### Computed volume per atom and minimum direct gap for crystals that contain fluorine

Calculations with PBE, run in CP2K, provide the volume per atom and minimum direct gap of the 9 crystals that contain fluorine below.

```
crystal          volume per atom (Å³)  minimum direct gap (eV)
CsRbHfF6 (P3m1)                19.504                      7.2
CaHgF4 (Cmmm)                  17.127                      2.5
BaSnO2F2 (R3m)                 15.824                      1.8
NiF2 (rutile)                  11.554                      1.6
Rb2PtF6 (P-3m1)                17.953                      2.5
Ba2MgF6 (P-3m1)                17.554                      5.4
InHF2 (P4/mmm)                 17.099                      1.9
KSrCO3F (P-6m2)                16.934                      4.2
Rb2ZrF6 (P-3m1)                18.673                      6.8
```

A larger volume per atom generally goes along with a larger minimum direct gap in this table, although the trend is not strict. Against the trend, the minimum direct gap of CaHgF4 is smaller than that of KSrCO3F, 2.5 eV against 4.2 eV, although its volume per atom is larger, 17.127 Å³ against 16.934 Å³. The volume per atom hardly differs between InHF2 and KSrCO3F, at 17.099 Å³ and 16.934 Å³, while the minimum direct gap differs clearly, at 1.9 eV and 4.2 eV.